Crystals of space group Cmmm: mean nearest-neighbour distance, formation energy and density of states near the Fermi level

Below are the mean nearest-neighbour distance, formation energy and density of states near the Fermi level of 16 crystals of space group Cmmm. The values come from PBEsol calculations done in VASP 6.6.1, not from measurement. Keep in mind that the mean atomic mass comes from the formula alone, not from the calculations.

```json
[
  {"crystal": "IrRuO4", "mean nearest-neighbour distance (Å)": 1.946, "mean atomic mass (u)": 60, "formation energy (eV/atom)": -1.0356, "DOS within 0.2 eV of the Fermi level (states/eV per atom)": 0.465},
  {"crystal": "TiWC", "mean nearest-neighbour distance (Å)": 2.060, "mean atomic mass (u)": 81, "formation energy (eV/atom)": -0.4230, "DOS within 0.2 eV of the Fermi level (states/eV per atom)": 0.509},
  {"crystal": "Pt2PbO3", "mean nearest-neighbour distance (Å)": 2.124, "mean atomic mass (u)": 108, "formation energy (eV/atom)": -0.3349, "DOS within 0.2 eV of the Fermi level (states/eV per atom)": 0.476},
  {"crystal": "Al4NiCu", "mean nearest-neighbour distance (Å)": 2.456, "mean atomic mass (u)": 38, "formation energy (eV/atom)": -0.2232, "DOS within 0.2 eV of the Fermi level (states/eV per atom)": 0.345},
  {"crystal": "Co3Cu", "mean nearest-neighbour distance (Å)": 2.462, "mean atomic mass (u)": 60, "formation energy (eV/atom)": 0.1235, "DOS within 0.2 eV of the Fermi level (states/eV per atom)": 1.123},
  {"crystal": "Al4CoCuPt2", "mean nearest-neighbour distance (Å)": 2.523, "mean atomic mass (u)": 78, "formation energy (eV/atom)": -0.6916, "DOS within 0.2 eV of the Fermi level (states/eV per atom)": 0.414},
  {"crystal": "TiSnSe4", "mean nearest-neighbour distance (Å)": 2.551, "mean atomic mass (u)": 80, "formation energy (eV/atom)": -0.5469, "DOS within 0.2 eV of the Fermi level (states/eV per atom)": 0.314},
  {"crystal": "Al3RhRu2", "mean nearest-neighbour distance (Å)": 2.567, "mean atomic mass (u)": 64, "formation energy (eV/atom)": -0.8086, "DOS within 0.2 eV of the Fermi level (states/eV per atom)": 0.665},
  {"crystal": "FeCo2Sn3", "mean nearest-neighbour distance (Å)": 2.597, "mean atomic mass (u)": 88, "formation energy (eV/atom)": -0.1086, "DOS within 0.2 eV of the Fermi level (states/eV per atom)": 1.046},
  {"crystal": "Mn3Zn4Au", "mean nearest-neighbour distance (Å)": 2.614, "mean atomic mass (u)": 78, "formation energy (eV/atom)": 0.0191, "DOS within 0.2 eV of the Fermi level (states/eV per atom)": 0.627},
  {"crystal": "SrCd2S3", "mean nearest-neighbour distance (Å)": 2.615, "mean atomic mass (u)": 68, "formation energy (eV/atom)": -0.8426, "DOS within 0.2 eV of the Fermi level (states/eV per atom)": 0.150},
  {"crystal": "PtIr", "mean nearest-neighbour distance (Å)": 2.665, "mean atomic mass (u)": 194, "formation energy (eV/atom)": 0.2278, "DOS within 0.2 eV of the Fermi level (states/eV per atom)": 1.198},
  {"crystal": "TaNbAl6", "mean nearest-neighbour distance (Å)": 2.705, "mean atomic mass (u)": 54, "formation energy (eV/atom)": -0.3775, "DOS within 0.2 eV of the Fermi level (states/eV per atom)": 0.136},
  {"crystal": "Ag3Ru", "mean nearest-neighbour distance (Å)": 2.725, "mean atomic mass (u)": 106, "formation energy (eV/atom)": 0.3655, "DOS within 0.2 eV of the Fermi level (states/eV per atom)": 0.758},
  {"crystal": "LaLuMgGe2", "mean nearest-neighbour distance (Å)": 2.783, "mean atomic mass (u)": 97, "formation energy (eV/atom)": -0.7571, "DOS within 0.2 eV of the Fermi level (states/eV per atom)": 0.306},
  {"crystal": "Hg4TeSe3", "mean nearest-neighbour distance (Å)": 2.856, "mean atomic mass (u)": 146, "formation energy (eV/atom)": -0.0848, "DOS within 0.2 eV of the Fermi level (states/eV per atom)": 0.528}
]
```

In most cases, the crystal with the higher density of states near the Fermi level also has the higher formation energy. Compare Al3RhRu2 and Al4NiCu: Al3RhRu2 has a higher density of states near the Fermi level, 0.665 states/eV per atom against 0.345 states/eV per atom, and still its formation energy of -0.8086 eV/atom is lower than the -0.2232 eV/atom of Al4NiCu. The density of states near the Fermi level ranges from 0.136 states/eV per atom for TaNbAl6 to 1.198 states/eV per atom for PtIr. If we take only the 3 crystals that contain cobalt, the mean density of states near the Fermi level is 0.861 states/eV per atom, compared with 0.498 states/eV per atom for the remaining ones.